## Density of states near the Fermi level, defect formation energy and maximum shift of a host atom for a set of point defects in crystals that contain selenium

The density of states near the Fermi level, defect formation energy and maximum shift of a host atom given here for 9 point defects in crystals that contain selenium came from rev-vdW-DF2 calculations run in VASP.

| crystal | crystal structure | defect | DOS within 0.4 eV of the Fermi level (states/eV per atom) | defect formation energy (eV) | max. shift of a host atom (Å) |
|---|---|---|---|---|---|
| HfPtSe4 | P-3m1 | Hf vacancy, cell of 23 atoms | 0.43 | 6.32 | 0.05 |
| NbMoSe4 | P-6m2 | Mo vacancy, cell of 23 atoms | 0.75 | 5.02 | 0.03 |
| TiWSe2S2 | P-6m2 | Ti vacancy, cell of 23 atoms | 0.19 | 4.39 | 0.99 |
| NbWTeSe3 | P3m1 | Te-on-Nb antisite, cell of 24 atoms | 0.32 | 4.24 | 0.24 |
| NbMoSe3S | P3m1 | Nb vacancy, cell of 23 atoms | 0.26 | 3.93 | 0.07 |
| ScGeSbSe4 | R3m | Se vacancy (next to 3 Sc), cell of 27 atoms | 0.35 | 3.81 | 0.28 |
| PtSeS | P3m1 | Se interstitial, cell of 37 atoms | 0.24 | 1.74 | 1.37 |
| PtSnSe4 | P2/m | Pt-on-Se antisite (next to 2 Pt and 1 Sn), cell of 24 atoms | 0.20 | 1.03 | 0.46 |
| Pd2TeSe3 | Pc | Se-on-Te antisite, cell of 24 atoms | 0.59 | 0.04 | 0.10 |

In most pairs of crystals, the one with the larger maximum shift of a host atom had the lower density of states near the Fermi level. An example that did not follow was the Se vacancy in ScGeSbSe4 against the Nb vacancy in NbMoSe3S. The maximum shift of a host atom was 0.28 Å for the Se vacancy in ScGeSbSe4 and 0.07 Å for the Nb vacancy in NbMoSe3S, yet the density of states near the Fermi level of the Se vacancy in ScGeSbSe4 (0.35 states/eV per atom) was higher than that of the Nb vacancy in NbMoSe3S (0.26 states/eV per atom).